Here we compare 11 crystals that contain oxygen. For each one the table gives the formation energy, bulk modulus and mean nearest-neighbour distance. The values come from PBEsol calculations in GPAW 26.7.0.

| crystal | structure | formation energy (eV/atom) | bulk modulus (GPa) | mean nearest-neighbour distance (Å) |
|---|---|---|---|---|
| SrCa2PbO | P4/mmm | −1.570 | 53 | 2.651 |
| Ca4Se3O | Pm-3m | −2.027 | 58 | 2.844 |
| CdGeH2O4 | Pm | −1.337 | 138 | 1.400 |
| WTeO6 | P4/mmm | −1.486 | 221 | 1.888 |
| CaCuO2 | P4/mmm | −1.822 | 135 | 2.059 |
| Si2GeSnO8 | Pm | −2.152 | 250 | 1.840 |
| Ba2ZnTeO6 | Fm-3m | −2.079 | 132 | 2.144 |
| Ge2SnO6 | C2 | −1.552 | 29 | 1.788 |
| CaAlSbO | P6_3mc | −1.623 | 57 | 2.147 |
| Sr3PbO | Pm-3m | −1.520 | 47 | 2.774 |
| YScTa2O8 | P2 | −3.269 | 133 | 1.965 |

In this table the formation energy and the mean nearest-neighbour distance show no clear relation. SrCa2PbO and Ge2SnO6 match closely in formation energy, at −1.570 eV/atom and −1.552 eV/atom. In mean nearest-neighbour distance they differ clearly, with 2.651 Å and 1.788 Å. The formation energy of CdGeH2O4 is −1.337 eV/atom. This is the highest value here. The lowest value belongs to YScTa2O8, at −3.269 eV/atom. Not every crystal here is known to be makeable. These calculations do not settle that, and some crystals exist only on paper.